### Calculated density and mean nearest-neighbour distance of crystals of three elements

I calculated the density and mean nearest-neighbour distance of 8 crystals of three elements with PET-OMat-S in UPET and list the results in the table below. The mean atomic mass is taken from the formula of each crystal and does not come from the computations.

| crystal | structure | density (g/cm³) | mean atomic mass (u) | mean nearest-neighbour distance (Å) |
|---|---|---|---|---|
| Si3Ge12Sn | Pm | 4.7 | 67 | 2.47 |
| ZnNi2O4 | I4_1/a | 5.7 | 35 | 1.93 |
| MgCd3Te4 | Pm | 5.0 | 109 | 2.84 |
| Al4CoRu | I4/mmm | 4.6 | 45 | 2.51 |
| Ga2InAs3 | I-4m2 | 5.2 | 80 | 2.53 |
| YCo2B2 | I4/mmm | 6.4 | 46 | 2.18 |
| ZnRu3N | Pm-3m | 9.9 | 77 | 2.17 |
| Sc3In2N5 | R-3m | 6.0 | 43 | 2.29 |

As a rule, though not without exceptions, the crystals with a larger mean nearest-neighbour distance are those whose density is lower. Compare MgCd3Te4 and Al4CoRu. The mean nearest-neighbour distance of MgCd3Te4 is larger (2.84 Å against 2.51 Å), but its density is higher (5.0 g/cm³ against 4.6 g/cm³), contrary to the tendency. A nearly identical mean nearest-neighbour distance (2.18 Å for YCo2B2, 2.17 Å for ZnRu3N) does not imply a similar density: the values are 6.4 g/cm³ and 9.9 g/cm³. The density ranges from 4.6 g/cm³ for Al4CoRu to 9.9 g/cm³ for ZnRu3N.